## A table of density and mean nearest-neighbour distance for crystals that contain arsenic

The following table gives 17 crystals that contain arsenic together with their density and mean nearest-neighbour distance, as obtained from r2SCAN calculations run in the unnamed code. The column with the mean atomic mass follows from the formula alone, not from the calculations.

```
crystal             density (g/cm³)  mean atomic mass (u)  mean nearest-neighbour distance (Å)
AlB4As2P3 (R3m)                 3.7                 31.30                                2.040
NiAsO4 (I4_1md)                 5.9                 32.94                                1.814
B5SbAs3P (R3m)                  5.1                 43.16                                2.054
Al6SbAs4P (P3m1)                3.6                 51.19                                2.459
GaBAs2 (R3m)                    5.3                 57.59                                2.178
Sc4AlGaAs6 (P3m1)               3.8                 60.51                                2.552
AlGa7As8 (Pm)                   5.1                 69.65                                2.451
AlCuSnAs2 (Pmmm)                5.3                 71.82                                2.603
AlGa2In3As6 (P3m1)              5.2                 80.03                                2.524
Al2GaBiAs2 (P3m1)               5.2                 80.42                                2.503
Sr2As (I4/mmm)                  4.2                 83.39                                3.189
AlInSbAs (P3m1)                 4.9                 84.62                                2.564
SrAgAs (P6_3/mmc)               6.0                 90.14                                2.865
ZrPd7As2 (I4/mmm)               9.9                 98.60                                2.591
NaAlHg2As2 (Ibam)               6.7                100.17                                2.655
CsCd4As3 (R-3m)                 5.9                100.91                                2.813
WAs2 (C2/m)                    10.9                111.23                                2.543
```

Sr2As stands out with the largest mean nearest-neighbour distance in the table (3.189 Å), while the smallest mean nearest-neighbour distance belongs to NiAsO4 (1.814 Å). Crystals with a higher mean atomic mass tend to have a larger mean nearest-neighbour distance as well, although the trend is not strict. One exception is worth pointing out: WAs2 has a higher mean atomic mass than Sr2As (111.23 u against 83.39 u), but its mean nearest-neighbour distance is smaller, 2.543 Å compared with 3.189 Å. We see a further exception when Al2GaBiAs2 is compared with Sc4AlGaAs6. Here Al2GaBiAs2 has the higher mean atomic mass, 80.42 u against 60.51 u for Sc4AlGaAs6. Its mean nearest-neighbour distance, however, is smaller: 2.503 Å for Al2GaBiAs2 and 2.552 Å for Sc4AlGaAs6.